### Longitudinal speed of sound, shear modulus, Poisson's ratio and elastic constant C44 across crystals of space group R-3m

The table collects SevenNet-0 results from SevenNet for the longitudinal speed of sound, shear modulus, Poisson's ratio and elastic constant C44 of 11 crystals of space group R-3m.

```
crystal     longitudinal speed of sound (km/s)  shear modulus (GPa)  Poisson's ratio  C44 (GPa)
Nb2SiC                                    6.53                 61.7           0.3585         82
Sc3AlN4                                   9.26                106.7           0.2924        106
LiSbF4                                    3.87                 16.5           0.3263         28
TaV2Co6Ni3                                5.56                 61.9           0.3725         51
AlAuO2                                    5.25                 57.3           0.3544         26
Zn2AlGa3O8                                6.86                 69.4           0.3195         60
Nb2Mn3Mo                                  5.41                 40.8           0.4028         41
YGaN2                                     5.81                 31.8           0.4127         57
MgGeN2                                    7.71                 94.1           0.2846         76
TiNb2C                                    5.71                 36.7           0.4004         19
CdSnF4                                    4.37                 15.9           0.4121         28
```

Sc3AlN4 has the highest elastic constant C44 in the table (106 GPa), and TiNb2C has the lowest elastic constant C44 (19 GPa). A higher longitudinal speed of sound largely goes together with a higher elastic constant C44, though not for every pair of crystals. Compared with LiSbF4, TiNb2C has a higher longitudinal speed of sound (5.71 km/s against 3.87 km/s) but a lower elastic constant C44 (19 GPa against 28 GPa), contrary to the trend. The mean elastic constant C44 is 80 GPa among the 3 crystals that contain nitrogen and 42 GPa among the others. Close agreement in longitudinal speed of sound, 5.81 km/s for YGaN2 and 5.71 km/s for TiNb2C, comes with a clear difference in elastic constant C44, 57 GPa and 19 GPa.